Below are minimum direct gaps of 16 crystals of three elements, calculated with PBEsol using SIESTA 5.4.2. Geometries come from a prior relaxation with r2SCAN. Mean atomic masses come straight from the formulas, not from the calculations.

```
crystal            mean atomic mass (u)  minimum direct gap (eV)
YScO3 (R32)                       36.37                     4.36
Zr3HfO8 (I-42m)                   48.35                     4.11
Cs2ZnBr4 (Pnma)                   92.97                     3.95
TaInO4 (P2/c)                     59.96                     3.70
Ba3WO6 (R-3)                      69.18                     3.01
LuTa3O9 (Pnma)                    66.29                     2.68
ScInN2 (Pmc2_1)                   46.95                     2.20
AgReO4 (I4_1/a)                   59.68                     2.12
HfTiO4 (Pmmm)                     48.39                     1.86
CaLa2Se4 (I-42d)                  90.54                     1.82
LiTaS2 (P6_3/mmc)                 63.00                     1.65
Ta3VO10 (Pm)                      53.84                     1.54
Hf3GeO8 (Cmmm)                    61.34                     1.32
VAgO3 (Fd-3m)                     41.36                     1.02
VCu3O4 (I-42m)                    38.20                     0.34
Cd3TeSe2 (Cmc2_1)                103.80                     0.27
```

No clear trend links minimum direct gap to mean atomic mass in this set. A mean minimum direct gap of 0.97 eV holds for the 3 crystals that contain vanadium, against 2.54 eV for the rest. The minimum direct gap is largest for YScO3 and smallest for Cd3TeSe2, at 4.36 eV and 0.27 eV respectively.